The density, volume per atom and density of states near the Fermi level of 18 crystals that contain boron were obtained from PBEsol calculations run in VASP 6.6.1, and the results are tabulated here.

| crystal | density (g/cm³) | volume per atom (Å³) | DOS within 0.2 eV of the Fermi level (states/eV per atom) |
|---|---|---|---|
| In2BSb3 (Imm2) | 6.0 | 28.102 | 0.1 |
| Ga3InBSb5 (R3m) | 5.7 | 27.517 | 0.1 |
| GaBSbAs (Pmm2) | 5.7 | 20.293 | 0.1 |
| AlB4Sb5 (R3m) | 5.7 | 19.811 | 0.1 |
| LaBC (I4mm) | 5.0 | 17.948 | 0.6 |
| AlGaB2P4 (Pmm2) | 3.2 | 15.870 | 0.3 |
| NbGe2B (R3m) | 6.9 | 15.044 | 0.3 |
| YPd2B2C (I4/mmm) | 7.5 | 12.394 | 0.4 |
| PtB (Cmcm) | 16.1 | 10.624 | 0.3 |
| CrWB2 (Amm2) | 11.5 | 9.280 | 0.6 |
| TiWB3 (Cmcm) | 9.5 | 9.220 | 0.4 |
| MnMoB2 (I-4m2) | 7.8 | 9.169 | 0.4 |
| OsB2 (Pmmn) | 12.9 | 9.098 | 0.2 |
| WB2 (R-3m) | 12.5 | 9.071 | 0.3 |
| MnCr4FeB4 (P4/m) | 7.0 | 8.547 | 0.8 |
| MnCr2B2 (P4/mbm) | 7.0 | 8.541 | 0.9 |
| TaFe2B4 (Immm) | 9.5 | 8.377 | 0.6 |
| FeCoB2 (Amm2) | 7.4 | 7.641 | 0.7 |

In most cases, a higher density of states near the Fermi level went with a smaller volume per atom. The tendency did not hold for LaBC and OsB2. LaBC had a density of states near the Fermi level of 0.6 states/eV per atom and a volume per atom of 17.948 Å³, while OsB2 had 0.2 states/eV per atom and 9.098 Å³, so the higher density of states near the Fermi level came with the larger volume per atom. The values for CrWB2 and WB2 did not follow the tendency either. The density of states near the Fermi level was 0.6 states/eV per atom for CrWB2 and 0.3 states/eV per atom for WB2, so it was higher for CrWB2, and yet the volume per atom of CrWB2, at 9.280 Å³, was larger than the 9.071 Å³ of WB2. The 4 crystals that contain antimony had a mean volume per atom of 23.931 Å³, the others one of 10.773 Å³. Of the crystals in the table, In2BSb3 had the largest volume per atom, at 28.102 Å³, and FeCoB2 the smallest, at 7.641 Å³.